Below you will find formation energies of 11 crystals of space group R3m that contain arsenic. The numbers come from PBE calculations run in CP2K 2026.2. The average atomic mass needs no calculation of this kind, since the formula fixes it.

| crystal | mean atomic mass (u) | formation energy (eV/atom) |
|---|---|---|
| Al4As2PN | 37.8 | -0.4861 |
| Ga4SbAsP2 | 67.2 | -0.2977 |
| Al5Sb3As2 | 65.0 | -0.2565 |
| Ga5As2P2N | 57.4 | -0.2385 |
| Ga4Sb3As | 89.9 | -0.2013 |
| Ga5Sb3As2 | 86.4 | -0.2012 |
| In5Sb2As2P | 99.8 | -0.1735 |
| In5Sb3As2 | 108.9 | -0.1353 |
| B5As2P2N | 28.0 | -0.0682 |
| Tl4CdAs4Se | 130.9 | -0.0200 |
| B5Sb3As2 | 56.9 | 0.3008 |

The highest formation energy in the table belongs to B5Sb3As2, at 0.3008 eV/atom, and the lowest to Al4As2PN, at -0.4861 eV/atom. Knowing the mean atomic mass of a crystal here tells you little about its formation energy. Look at Ga5As2P2N and B5Sb3As2: with mean atomic mass at 57.4 u and 56.9 u they are close, yet the formation energy is -0.2385 eV/atom for one and 0.3008 eV/atom for the other. The formation energy changes direction along B5Sb3As2 0.3008 eV/atom, Al5Sb3As2 -0.2565 eV/atom, Ga5Sb3As2 -0.2012 eV/atom, In5Sb3As2 -0.1353 eV/atom, even though only one element moves down its group.